Calculated formation energy, density and volume per atom for crystals that contain zirconium

I ran PET-MAD-S 1.6 calculations in UPET for 12 crystals that contain zirconium. The table gives their formation energy, density and volume per atom. The mean atomic mass is simply taken from the composition.

| crystal | structure | formation energy (eV/atom) | density (g/cm³) | volume per atom (Å³) | mean atomic mass (u) |
|---|---|---|---|---|---|
| ZrHfVN3 | P-3m1 | −1.68 | 9.26 | 10.84 | 60 |
| ZrHfN2 | C2/m | −1.95 | 10.49 | 11.78 | 74 |
| ZrHf5CN5 | Cm | −1.83 | 12.42 | 11.88 | 89 |
| ZrHf2C3 | I4/mmm | −1.10 | 10.54 | 12.72 | 81 |
| ZrHfC2 | Fd-3m | −1.09 | 9.50 | 12.84 | 73 |
| Zr2AlC | P6_3/mmc | −0.77 | 5.29 | 17.37 | 55 |
| Zr2HfTaSi4 | Pmmm | −0.42 | 7.77 | 17.47 | 82 |
| Zr2AlP | Pmn2_1 | −1.00 | 5.56 | 17.95 | 60 |
| ZrSi | Cmmm | −0.56 | 5.38 | 18.43 | 60 |
| Zr3Si | P4_2/n | −0.61 | 5.99 | 20.91 | 75 |
| ZrCd3 | Cu3Au type | −0.14 | 8.45 | 21.06 | 107 |
| Zr3Al | Cu3Au type | −0.33 | 5.88 | 21.22 | 75 |

Zr3Al comes out with the largest volume per atom, 21.22 Å³. At the other end is ZrHfVN3, with 10.84 Å³. Crystals with a larger volume per atom mostly have a higher formation energy as well. It is a tendency, not a strict rule.

Zr3Si is one case that doesn't fit. Its volume per atom of 20.91 Å³ is larger than the 17.47 Å³ of Zr2HfTaSi4. Its formation energy of −0.61 eV/atom is lower than the −0.42 eV/atom of Zr2HfTaSi4. For the 6 crystals that contain hafnium, I get a mean volume per atom of 12.92 Å³. The remaining ones give 19.49 Å³.